**Results for films with (11-20) faces that contain copper: surface energy and mean nearest-neighbour distance**

Below are the surface energy and mean nearest-neighbour distance of 14 films with (11-20) faces that contain copper. All values come from calculations with MACE-MPA-0 in MACE 0.3.16.

| crystal | crystal structure | film | surface energy (J/m²) | mean nearest-neighbour distance (Å) |
|---|---|---|---|---|
| SrCuSb(11-20) | P6_3/mmc | 8.9 Å | 0.779 | 2.779 |
| CaCuSb(11-20) | P6_3/mmc | 6.6 Å | 0.849 | 2.739 |
| TaCu(11-20) | R-3m | 8.4 Å | 1.827 | 2.641 |
| La2CuAgSi2(11-20) | P-6m2 | 6.4 Å | 1.065 | 2.628 |
| CuSn(11-20) | NiAs type | 8.2 Å | 0.684 | 2.621 |
| Al2CuAg(11-20) | R3m | 7.2 Å | 0.948 | 2.591 |
| ZnCu(11-20) | R-3m | 3.9 Å | 1.131 | 2.540 |
| Al3CuAg(11-20) | P3m1 | 8.4 Å | 0.817 | 2.537 |
| Al3NiCu(11-20) | P3m1 | 6.1 Å | 1.328 | 2.433 |
| CoCu2(11-20) | CdI2 type | 3.7 Å | 1.861 | 2.410 |
| CoCu(11-20) | WC type | 7.5 Å | 1.814 | 2.402 |
| ZnCuTeS(11-20) | R3m | 3.8 Å | 0.250 | 2.335 |
| CrCuS2(11-20) | R3m | 5.3 Å | 0.532 | 2.231 |
| ScGaCu2O4(11-20) | P-3m1 | 7.7 Å | 0.906 | 1.895 |

The mean nearest-neighbour distance ranges from 1.895 Å for ScGaCu2O4(11-20) to 2.779 Å for SrCuSb(11-20). No clear connection between the mean nearest-neighbour distance and the surface energy can be read from this table. TaCu(11-20) and CuSn(11-20) have nearly the same mean nearest-neighbour distance (2.641 Å and 2.621 Å), but clearly different values of surface energy: 1.827 J/m² and 0.684 J/m².